## Minimum direct gap and effective electron mass of crystals of space group R3m

I ran PBEsol calculations in CP2K 2026.2 for 13 crystals of space group R3m. The table gives the resulting minimum direct gap and effective electron mass for each of them. Before these calculations, I relaxed the crystal structures with a different method, r2SCAN.

```
crystal	minimum direct gap (eV)	electron mass (mₑ)
NaAsNF	2.1	0.6
AlGaIn3P5	0.7	0.1
Si2GeN4	2.6	0.4
KLiNb2O6	2.6	0.8
Al5As3P2	2.1	0.3
ScAlO3	4.3	1.5
Al2In3P5	1.1	0.1
RbKNb2O6	2.4	0.9
MgZn2CdO4	0.3	0.1
Al5B2P7	1.2	0.3
CsKNb2O6	2.8	1.4
CsAlBr2Cl2	1.9	0.5
K2TaNbO6	2.1	0.5
```

Crystals with a larger minimum direct gap mostly have a larger effective electron mass as well. There are exceptions, such as Si2GeN4 and NaAsNF: Si2GeN4 has the larger minimum direct gap (2.6 eV against 2.1 eV), yet its effective electron mass is smaller (0.4 mₑ against 0.6 mₑ).

The same happens with Al5As3P2 and CsAlBr2Cl2. Although the minimum direct gap of Al5As3P2 is larger than that of CsAlBr2Cl2 (2.1 eV and 1.9 eV), the effective electron mass of Al5As3P2 is smaller: 0.3 mₑ compared with 0.5 mₑ. I split the table into the 4 crystals that contain phosphorus and the remaining ones. Their mean minimum direct gaps are 1.3 eV and 2.3 eV.